For this exercise we took 12 crystals of three elements and calculated their density and elastic constant C13 with SevenNet-0, using SevenNet 0.13.0. The results are in the table.

| crystal | density (g/cm³) | C13 (GPa) |
|---|---|---|
| Rb2ClF (P4/mbm) | 3.232 | 4 |
| GaInS3 (P6_3/mmc) | 4.262 | 51 |
| BePdF6 (R-3) | 4.312 | 44 |
| AlGa2N3 (P6_3mc) | 5.084 | 102 |
| LaNbGe3 (P6_3/mmc) | 7.100 | 62 |
| ZnNiTe2 (P-3m1) | 7.585 | 60 |
| Mn2FeNi9 (P4/mmm) | 8.574 | 148 |
| Co4GeSn (P-6m2) | 9.268 | 104 |
| NiAu2Sn3 (R-3c) | 10.330 | 67 |
| Hf3WO8 (P-4m2) | 10.564 | 62 |
| AlCo2W (P4/mmm) | 10.822 | 228 |
| Ir4Si3Ge (R3) | 13.730 | 191 |

The density and the elastic constant C13 tended to move together. Crystals whose density was higher mostly had an elastic constant C13 that was higher. Not all crystals followed this. Compared with Mn2FeNi9, Hf3WO8 had a higher density, 10.564 g/cm³ against 8.574 g/cm³, and still a lower elastic constant C13, 62 GPa against 148 GPa. The elastic constant C13 was highest for AlCo2W at 228 GPa and lowest for Rb2ClF at 4 GPa.